# Crystals of space group P-3m1 that contain nitrogen: lattice parameter c and formation energy

Each of the 6 crystals of space group P-3m1 that contain nitrogen below appears with its lattice parameter c and formation energy, computed with r2SCAN+D3(BJ) in the unnamed code.

| crystal | c (Å) | formation energy (eV/atom) |
|---|---|---|
| Zr3CN2 | 7.98 | -1.745 |
| Hf3CN2 | 7.87 | -1.741 |
| Sc2VN3 | 7.50 | -1.918 |
| Ti3CN2 | 7.35 | -1.733 |
| ZrMoN2 | 5.81 | -1.003 |
| MgZn2N2 | 5.68 | -0.366 |

On the whole, the formation energy runs against the lattice parameter c, with a larger lattice parameter c usually accompanied by a lower formation energy. For Zr3CN2 and Sc2VN3, the tendency is reversed. Although Zr3CN2 has the larger lattice parameter c (7.98 Å against 7.50 Å), its formation energy of -1.745 eV/atom is higher than that of Sc2VN3, -1.918 eV/atom.

The formation energy shows no steady trend along Ti3CN2 -1.733 eV/atom, Zr3CN2 -1.745 eV/atom, Hf3CN2 -1.741 eV/atom, where a single element is replaced by the next one down its group. Averaged over the 3 crystals that contain carbon, the formation energy is -1.740 eV/atom, compared with -1.096 eV/atom for the rest. At -0.366 eV/atom, the formation energy of MgZn2N2 is the highest in the table, while Sc2VN3 has the lowest, -1.918 eV/atom.